**Calculated mean nearest-neighbour distance and surface energy of films with (100) faces**

Calculated with LDA in VASP, the mean nearest-neighbour distance and surface energy of 19 films with (100) faces are collected in the table below.

```
crystal,crystal structure,film,mean nearest-neighbour distance (Å),surface energy (J/m²)
Sn(100),I4_1/amd,11.6 Å,2.94,0.58
LiAg3(100),I4/mmm,3.9 Å,2.70,1.14
NbW(100),Cmmm,11.2 Å,2.69,3.77
Al2W(100),Cmmm,5.5 Å,2.66,2.08
SrAg2Si2(100),I4/mmm,6.5 Å,2.57,1.20
In5SbAs2P2(100),I-4m2,4.3 Å,2.53,0.55
TaAl2Ni(100),I-4m2,3.7 Å,2.49,1.95
PdSe2(100),Pa-3,6.2 Å,2.46,0.43
TiSi(100),Pnma,6.4 Å,2.41,2.70
IrSbS(100),Pmn2_1,9.6 Å,2.37,1.74
TiNiGe(100),Pnma,9.2 Å,2.33,2.69
NiPtSi2(100),Pmn2_1,7.0 Å,2.29,1.96
Sc2InN3(100),C2/m,4.7 Å,2.17,2.64
ZrO2(100),P4_2/nmc,8.9 Å,2.05,1.74
HfO2(100),P4_2/nmc,3.5 Å,1.96,1.25
TiWO4(100),I-4m2,7.8 Å,1.88,1.30
Ga2O3(100),C2/m,17.7 Å,1.85,0.75
VO2(100),rutile,13.6 Å,1.83,1.00
LaNiBN(100),P4/nmm,3.7 Å,1.81,1.78
```

Sorting by surface energy does not bring the mean nearest-neighbour distances into any recognisable pattern. Splitting the table, the 3 crystals that contain tungsten average 2.38 J/m² in surface energy, while the remaining ones average 1.51 J/m². Surface energy ranges from 0.43 J/m² for PdSe2(100) up to 3.77 J/m² for NbW(100).